A table of ionisation energy and electron affinity for films with (110) faces

Collected here are 11 films with (110) faces together with their ionisation energy and electron affinity, as calculated in SIESTA 5.4.2 with vdW-DF-C09. Before these calculations, the structures were relaxed with PBEsol, which is not the method used for the values themselves.

```
crystal,crystal structure,film,ionisation energy (eV),electron affinity (eV)
ZrHfO4(110),I4_1/a,5.4 Å,5.3,2.42
GaP(110),zinc blende,9.6 Å,5.2,4.32
Ga2PN(110),–,"8 Å, N at the surface",5.0,4.89
Ga2AsP(110),–,"8 Å, As at the surface",5.0,4.03
Rb3I2Br(110),P4/mmm,12.1 Å,4.8,1.21
RbInS2(110),I-42d,7.8 Å,4.6,2.49
V2Pt2SiPb(110),–,"8 Å, Pb at the surface",4.3,4.27
Sc3In2N5(110),I4/mmm,9.1 Å,4.1,3.33
ScAuSn(110),half-Heusler,4.5 Å,4.0,3.59
Ga2SbP(110),–,"8 Å, Sb at the surface",4.0,3.85
YScN2(110),P4/mmm,7.0 Å,3.0,2.96
```

For these crystals, there is no evident connection between the electron affinity and the ionisation energy.